Computed band gaps of crystals that contain fluorine

Below are band gaps of 15 crystals that contain fluorine. They come from HSE06@PBE calculations run in GPAW 26.7.0. These calculations start from structures already relaxed with PBEsol. Unlike the other columns, the mean atomic mass follows from the formula and was not calculated.

```
crystal,structure,band gap (eV),mean atomic mass (u)
LuF3,P-3c1,10.82,58
BaSrF4,P4/nmm,8.84,50
Na2ClF,P4/mmm,6.96,25
Mg3CdH2F6,C2/m,6.54,25
CaCdF4,R-3m,6.52,38
Rb4IF3,Pm-3m,5.50,66
CsBiF6,R-3,5.41,57
K2ZnCdF6,P4/mmm,4.97,37
LiPF4,P-43m,4.62,19
Rb2LiRhF6,P-3m1,4.58,39
LiAgH2F4,P2/m,4.51,24
Ag2PtF6,P-3m1,3.84,58
Ca3PF3,Pm-3m,3.43,30
InAsOF5,C2/m,2.17,38
Na2YSe2F,Cmmm,2.09,52
```

The largest band gap belongs to LuF3. The smallest belongs to Na2YSe2F. In these data, the band gap does not follow the mean atomic mass in any clear way.

The calculations say nothing about whether each crystal can be made. Some are only known on paper.